For 7 crystals that contain oxygen, the maximum atomic spin moment, effective hole mass and band gap were calculated with PW91, using SIESTA 5.4.2. The values are collected below. Structural relaxation was done first, with PBE, and the calculations here were run on the resulting structures.

```
crystal    structure  max. spin moment of an atom (μB)  hole mass (mₑ)  band gap (eV)
MnNiO3           R-3                              2.90            1.56          0.331
ZrFe2PbO6         R3                              3.77            1.64          1.002
Fe2SnPbO6         R3                              3.78            1.69          0.564
HfFe2PbO6         R3                              3.78            1.71          1.008
TiFe2PbO6         R3                              3.75            1.95          0.867
CrInO3        Pna2_1                              2.76            2.32          0.578
Li2V3MnO8        R3m                              4.26            2.44          0.309
```

No crystal here has an effective hole mass above that of Li2V3MnO8, which is 2.44 mₑ, and none has one below that of MnNiO3, which is 1.56 mₑ. Knowing the effective hole mass of a crystal in this set says little about its maximum atomic spin moment. The mean effective hole mass is 1.75 mₑ for the 4 crystals that contain lead and 2.11 mₑ for those that do not. Replacing one element by the next heavier one of its group changes the effective hole mass in both directions: TiFe2PbO6 1.95 mₑ, ZrFe2PbO6 1.64 mₑ, HfFe2PbO6 1.71 mₑ. Compared with measurement, band gaps from PW91 are usually too small. A calculation of this type cannot show that a crystal can be made. Several of the crystals here are so far only on paper.